The table lists the lattice parameter a and density of 12 crystals of the CsCl type, calculated with r2SCAN in VASP. The column of mean atomic mass is obtained directly from the composition.

```
crystal	mean atomic mass (u)	a (Å)	density (g/cm³)
AlIr	109.60	2.99	13.6
HfC	95.25	2.88	13.3
AlRh	64.95	2.98	8.2
GdZn	111.31	3.58	8.0
SnTe	123.16	3.85	7.2
SnSe	98.84	3.67	6.6
MnAs	64.93	3.21	6.5
AlCo	42.96	2.82	6.4
AgCl	71.66	3.39	6.1
SrCd	100.02	4.05	5.0
AlN	20.49	2.58	3.9
TiAl	37.42	3.18	3.9
```

Crystals with a higher mean atomic mass tend to have a larger lattice parameter a. Counter to this, AlIr combines a higher mean atomic mass than AgCl (109.60 u against 71.66 u) with a smaller lattice parameter a (2.99 Å against 3.39 Å). The 5 crystals that contain aluminium have a mean lattice parameter a of 2.91 Å, the remaining ones 3.52 Å. Extremes of lattice parameter a: maximum 4.05 Å (SrCd), minimum 2.58 Å (AlN). In the series AlCo 2.82 Å, AlRh 2.98 Å, AlIr 2.99 Å, only one element changes, descending its group, and the lattice parameter a rises at every step.